The numbers below are calculated, not measured. They give shear modulus and electron–phonon coupling constant for 8 crystals of space group P2, from PBEsol runs in the unnamed code.

<table>
<tr><th>crystal</th><th>shear modulus (GPa)</th><th>electron–phonon coupling λ</th></tr>
<tr><td>ZrTiTaSi6</td><td>129.83</td><td>0.2</td></tr>
<tr><td>ZrTiWSi6</td><td>133.70</td><td>0.2</td></tr>
<tr><td>ZrTaVSi6</td><td>133.79</td><td>0.2</td></tr>
<tr><td>HfTiWSi6</td><td>137.39</td><td>0.2</td></tr>
<tr><td>ZrTaNbSi6</td><td>138.54</td><td>0.2</td></tr>
<tr><td>ZrTaMoSi6</td><td>140.87</td><td>0.4</td></tr>
<tr><td>TiNbWSi6</td><td>152.04</td><td>0.4</td></tr>
<tr><td>TiVWSi6</td><td>154.66</td><td>0.4</td></tr>
</table>

There is a rough trend. A larger electron–phonon coupling constant mostly comes with a higher shear modulus. Of these crystals, 5 contain zirconium. Their mean shear modulus is 135.35 GPa, against 148.03 GPa for the rest. The highest shear modulus in the table belongs to TiVWSi6 (154.66 GPa). The lowest belongs to ZrTiTaSi6 (129.83 GPa).